# Crystals of space group R3 that contain oxygen: band gaps

Listed here are 15 crystals of space group R3 that contain oxygen together with their band gaps. The values were computed with revTPSS in VASP. Before these calculations, the structures were relaxed with PBE, which is not the method used here. Mean atomic masses follow from the formulas alone and are not part of the computed results.

```
crystal,band gap (eV),mean atomic mass (u)
Mg2HfGeO6,3.84,39.6
Mg2TiGeO6,3.32,26.5
ScAlGaInO6,3.19,35.2
AlGa3O6,3.04,33.2
Mg2GeSnO6,3.03,33.6
Li2ZrMoO6,2.69,29.7
KNiP3O9,2.33,23.9
ScGaIn2O6,2.26,44.0
Li2GeTeO6,1.93,31.0
Li2SnTeO6,1.91,35.6
AlFeBi2O6,1.23,59.7
Li2PbTeO6,1.11,44.5
InFe2BiO6,0.92,53.1
AlFe2BiO6,0.76,44.4
LaRu2BiO6,0.00,64.6
```

As a tendency, the crystals whose mean atomic mass is higher show a smaller band gap. Mg2HfGeO6 and KNiP3O9 do not follow the tendency. The mean atomic mass is 39.6 u for Mg2HfGeO6 and 23.9 u for KNiP3O9, so higher for Mg2HfGeO6, while the band gap of Mg2HfGeO6 (3.84 eV) is larger than that of KNiP3O9 (2.33 eV).